Calculated exciton binding energy and refractive index at 589 nm with excitons for crystals that contain calcium

Below are 8 crystals that contain calcium. For each, the exciton binding energy and refractive index at 589 nm with excitons are given. The values come from G0W0+BSE calculations in VASP. Before these calculations, the structures were relaxed with r2SCAN.

| crystal | structure | binding energy of the lowest direct exciton (eV) | refractive index at 589 nm, with excitons |
|---|---|---|---|
| CaMoO4 | I4_1/a | 1.61 | 1.975 |
| Ca2SeS | P-4m2 | 0.47 | 2.119 |
| BaCaZr2O6 | P4/mmm | 0.60 | 2.086 |
| BaCaHf2O6 | P4/mmm | 0.61 | 2.037 |
| CaF2 | fluorite | 1.32 | 1.521 |
| BaCaScTaO6 | F-43m | 0.47 | 2.150 |
| Ca2TaAlO6 | Fm-3m | 0.86 | 2.022 |
| CaTiO3 | R3c | 0.69 | 2.249 |

There is a negative tendency. Where the refractive index at 589 nm with excitons is higher, the exciton binding energy is mostly smaller. Not every pair fits. For CaTiO3 the refractive index at 589 nm with excitons is 2.249 and the exciton binding energy is 0.69 eV. For Ca2SeS they are 2.119 and 0.47 eV. The exciton binding energy of CaTiO3 is larger, although its refractive index at 589 nm with excitons is higher. The refractive index at 589 nm with excitons ranges from 1.521 for CaF2 to 2.249 for CaTiO3.